The table covers 7 crystals that contain germanium. Their formation energy and volume per atom were obtained from calculations with PET-OMAD-S+D3(BJ) in UPET 0.3.1.

| crystal | formation energy (eV/atom) | volume per atom (Å³) |
|---|---|---|
| In4GeP2Te (I-42m) | -0.073 | 27.66 |
| Zn2GeSnN4 (Pc) | -0.270 | 12.10 |
| Ge5SnN8 (Pm) | -0.168 | 12.75 |
| Si5GeN8 (Pm) | -1.148 | 10.65 |
| Si3Ge3N8 (P-6) | -0.794 | 11.23 |
| Si5GeN8 (I-4) | -1.096 | 9.75 |
| SiGe2 (Pmn2_1) | 0.007 | 21.13 |

The largest volume per atom belongs to In4GeP2Te and the smallest volume per atom to Si5GeN8 (I-4). The volume per atom follows the formation energy in most cases: a higher formation energy, a larger volume per atom. The trend does not hold for Si5GeN8 (I-4) compared with Si5GeN8 (Pm). With a formation energy of -1.096 eV/atom against -1.148 eV/atom, Si5GeN8 (I-4) still has the smaller volume per atom, 9.75 Å³ against 10.65 Å³.